Listed below are 6 elemental crystals together with their density, bulk modulus, longitudinal speed of sound and Debye temperature. These values were obtained from r2SCAN+D3(BJ) calculations in VASP 6.6.1.

```
crystal        density (g/cm³)  bulk modulus (GPa)  longitudinal speed of sound (km/s)  elastic Debye temperature (K)
Au (fcc)                  18.9                 167                               3.220                         140.96
Ag (fcc)                  10.6                 115                               3.882                         233.32
Al (hcp)                   2.9                  93                               6.942                         457.47
Al (P6_3/mmc)              2.9                  96                               7.307                         514.66
Al (fcc)                   2.9                  97                               7.543                         551.69
Be (hcp)                   1.9                 129                              13.644                        1552.37
```

The data indicate that density and Debye temperature tend to move in opposite directions. A higher density is mostly accompanied by a lower Debye temperature.